**Elastic constant C12 and mean nearest-neighbour distance computed for crystals that contain lutetium**

The table lists elastic constant C12 and mean nearest-neighbour distance for 19 crystals that contain lutetium, calculated with PBEsol in VASP 6.6.1.

| crystal | structure | C12 (GPa) | mean nearest-neighbour distance (Å) |
|---|---|---|---|
| Lu2SeO2 | P-3m1 | 95.21 | 2.34 |
| LuCu2Si2 | I4/mmm | 69.71 | 2.45 |
| Lu2ScInN4 | I-4m2 | 96.19 | 2.29 |
| LuPtBi | half-Heusler | 75.20 | 2.84 |
| LuSc3N4 | P-43m | 129.82 | 2.12 |
| LuInCu2 | Heusler | 84.64 | 2.79 |
| LuYO3 | P-3m1 | 159.19 | 2.23 |
| LuGaIn2 | P4/mmm | 42.19 | 3.09 |
| Lu3GaN4 | Pm-3m | 93.44 | 2.31 |
| LuGaO3 | R3c | 167.11 | 1.98 |
| LuTlS2 | R-3m | 25.98 | 2.79 |
| Na3LuCdSe4 | P-43m | 33.05 | 2.72 |
| Lu2ScAlO6 | R3 | 155.23 | 2.00 |
| RbLuSe2 | R-3m | 20.52 | 2.95 |
| LuNiSb | half-Heusler | 54.84 | 2.68 |
| LuTaO4 | I4_1/amd | 96.44 | 1.91 |
| Lu2ZnS4 | spinel | 60.95 | 2.44 |
| LuZn | CsCl type | 58.43 | 2.97 |
| LuPd3 | Cu3Au type | 128.02 | 2.83 |

The highest elastic constant C12 belongs to LuGaO3, at 167.11 GPa. The lowest elastic constant C12 belongs to RbLuSe2, at 20.52 GPa. In most cases a crystal with a higher elastic constant C12 has a smaller mean nearest-neighbour distance. Compared with Lu2ZnS4, LuPd3 has the higher elastic constant C12 (128.02 GPa against 60.95 GPa), yet its mean nearest-neighbour distance of 2.83 Å is larger than the 2.44 Å of Lu2ZnS4. Another exception: LuPtBi exceeds Na3LuCdSe4 in elastic constant C12 (75.20 GPa against 33.05 GPa), while its mean nearest-neighbour distance of 2.84 Å is larger than the 2.72 Å of Na3LuCdSe4. Mean elastic constant C12: 134.64 GPa for the 5 crystals that contain oxygen, 69.50 GPa for the rest. These calculations do not show whether all of these crystals can be made. Some exist only on paper.